### Elastic constant C11 and shear modulus of crystals of space group Fm-3m

This screening covered 6 crystals of space group Fm-3m. Their elastic constant C11 and shear modulus were computed with PBEsol in VASP and are collected in the table. The mean atomic mass column needs no calculation, since it is fixed by the formula of each crystal.

```
crystal    mean atomic mass (u)  C11 (GPa)  shear modulus (GPa)
Ba2ZrPdO6                    57        330                 96.1
LaH3                         35         92                 30.4
K2SnCl6                      46         22                  7.4
K2SnF6                       35         26                  6.8
K2SnBr6                      75         20                  6.5
NaLi3                        11         13                  3.8
```

Ba2ZrPdO6 has the highest elastic constant C11 in the set, at 330 GPa, while the lowest elastic constant C11 belongs to NaLi3, at 13 GPa. Where the shear modulus is higher, the elastic constant C11 is usually higher too. K2SnCl6 goes against the trend when set beside K2SnF6. Its shear modulus is higher, 7.4 GPa against 6.8 GPa, while its elastic constant C11 is lower, 22 GPa against 26 GPa. If we split the table into crystals that contain potassium and those that do not, the 3 in the first group have a mean elastic constant C11 of 23 GPa and the rest a mean of 145 GPa.